In this section we look at 13 crystals that contain silver, whose density and volume per atom were calculated with r2SCAN in VASP and are given in the table below.

| crystal | structure | density (g/cm³) | volume per atom (Å³) |
|---|---|---|---|
| Ca2InAgSe4 | I-42m | 4.05 | 31.747 |
| InAgS2 | P-4m2 | 4.85 | 24.525 |
| YMgAg | P-62m | 5.23 | 23.392 |
| CdAg2SnSe2S2 | Aem2 | 5.23 | 26.537 |
| Ag6AsPS6 | R3 | 5.24 | 21.408 |
| Sc2AlAg3O6 | C2/m | 5.78 | 12.845 |
| AgPO3 | Fd-3m | 6.43 | 9.655 |
| La3Ag3Si2Ge | P-6 | 6.95 | 23.071 |
| AlAg2Pd | F-43m | 9.16 | 15.829 |
| Cu3Ag9Sn4 | Pm | 9.60 | 17.697 |
| Ag4Mo | I4/m | 10.04 | 17.449 |
| Ag3Bi | Pmm2 | 10.59 | 20.869 |
| Cu2AgAu | I4/mmm | 12.38 | 14.478 |

The volume per atom ranges from 9.655 Å³ for AgPO3 up to 31.747 Å³ for Ca2InAgSe4. On the whole, crystals with a higher density tend to have a smaller volume per atom, although the trend is not without exceptions. Looking closely, Ag3Bi and Sc2AlAg3O6 do not fit the pattern. The density is 10.59 g/cm³ for Ag3Bi and 5.78 g/cm³ for Sc2AlAg3O6, while the volume per atom is 20.869 Å³ for Ag3Bi and 12.845 Å³ for Sc2AlAg3O6, so the volume per atom of Ag3Bi is larger. Although Ag3Bi has the larger volume per atom, it is the denser of the two, because its atoms are heavier on average: 133.15 u against 44.71 u for Sc2AlAg3O6. Since density is the mean atomic mass divided by the volume per atom, this difference in mass accounts for the result. Among the crystals, 3 contain sulfur. Their volume per atom averages 24.157 Å³, and that of the others averages 18.703 Å³.